The substitution energy and change in volume per atom were calculated for 11 point defects in crystals that contain selenium. The method is PBE+D3(BJ). The program is VASP.

| crystal | crystal structure | defect | substitution energy (eV) | change in volume (%) |
|---|---|---|---|---|
| Sb3TeSe2 | P-3m1 | S-doped, cell of 48 atoms | −0.2 | −0.929 |
| Pt2SnSe6 | C2/m | Cl-doped, cell of 27 atoms | 0.6 | −0.218 |
| Al4SeS3 | P3m1 | Cl-doped, cell of 32 atoms | 0.2 | −1.164 |
| W2TeSe3 | P3m1 | P-doped, cell of 24 atoms | 0.2 | −1.844 |
| PtTeSe | P3m1 | S-doped, cell of 27 atoms | 0.0 | −0.739 |
| GaIn3Te2Se2 | P3m1 | Al-doped, cell of 32 atoms | −0.2 | −1.040 |
| BiSb3Te3Se3 | R3m | Cl-doped, cell of 30 atoms | −0.2 | 0.718 |
| PtSeS | P-3m1 | Cl-doped, cell of 24 atoms | 0.6 | 1.556 |
| TaMoSe2S2 | R3m | Sb-doped, cell of 24 atoms | 1.6 | 0.244 |
| TiSeS | P-6m2 | Br-doped, cell of 24 atoms | −0.8 | 0.456 |
| Hf3Ta2Se4S6 | P3m1 | P-doped, cell of 45 atoms | 1.9 | −0.928 |

The change in volume per atom is largest for Cl-doped PtSeS (1.556 %) and smallest for P-doped W2TeSe3 (−1.844 %). The change in volume per atom and the substitution energy show no clear relation in this table. All defects are neutral. Atoms are exchanged with the pure elements.